Below are 13 single layers with their electron affinity and minimum direct gap. All values were calculated with r2SCAN in GPAW 26.7.0. The crystal structures themselves come from an earlier relaxation with PBEsol.

| crystal | electron affinity (eV) | minimum direct gap (eV) |
|---|---|---|
| YBrO | 2.115 | 5.44 |
| CaCdCl4 | 3.518 | 4.94 |
| BiBrO | 4.596 | 3.52 |
| CdHgCl4 | 4.590 | 3.41 |
| WMoO4 | 5.497 | 1.97 |
| MoS2 | 4.236 | 1.91 |
| PbSe | 2.950 | 1.53 |
| Hf2SeS3 | 5.115 | 1.21 |
| Zr2SeS3 | 5.301 | 1.12 |
| Sb2Se3 | 4.751 | 1.02 |
| Zr2Hf2Se5S3 | 5.151 | 0.88 |
| Ti2SeS3 | 5.851 | 0.73 |
| HfTiSe2S2 | 5.458 | 0.21 |

The minimum direct gap ranges from 0.21 eV for HfTiSe2S2 up to 5.44 eV for YBrO. On the whole, crystals with a larger electron affinity have a smaller minimum direct gap, though not without exceptions.

Take WMoO4 and Sb2Se3, which do not fit: the electron affinity of WMoO4 is larger (5.497 eV, against 4.751 eV for Sb2Se3), whilst its minimum direct gap is larger (1.97 eV, against 1.02 eV). If you take the 7 crystals that contain selenium, their mean minimum direct gap comes to 0.96 eV, against 3.53 eV for the remainder.